Calculations with LDA in VASP 6.6.1 give the minimum direct gap, electron affinity and ionisation energy for each of the 6 films with (11-20) faces in the table. All crystal structures had first been relaxed with PBE, and the calculations start from these.

| crystal | crystal structure | film | minimum direct gap (eV) | electron affinity (eV) | ionisation energy (eV) |
|---|---|---|---|---|---|
| B2PN(11-20) | R3m | 7.3 Å | 0.768 | 5.1 | 5.3 |
| LiBC(11-20) | P6_3/mmc | 6.9 Å | 1.034 | 3.7 | 4.7 |
| GeSn3(11-20) | P3m1 | 4.5 Å, H-capped | 2.174 | 3.4 | 5.5 |
| GaAs(11-20) | wurtzite | 12.2 Å | 0.844 | 4.4 | 5.2 |
| GaAlN2(11-20) | P3m1 | 7.9 Å | 1.991 | 4.0 | 6.0 |
| AlN(11-20) | P6_3/mmc | 9.9 Å | 1.998 | 3.0 | 5.0 |

- The minimum direct gap mostly runs against the electron affinity: crystals with a larger electron affinity generally show a smaller minimum direct gap.
- The trend does not hold for GeSn3(11-20) and AlN(11-20). Although GeSn3(11-20) has the larger electron affinity, 3.4 eV compared with 3.0 eV, its minimum direct gap of 2.174 eV is larger than that of AlN(11-20), 1.998 eV.
- No crystal in the table has a minimum direct gap above that of GeSn3(11-20), which is 2.174 eV, and none has one below that of B2PN(11-20), which is 0.768 eV.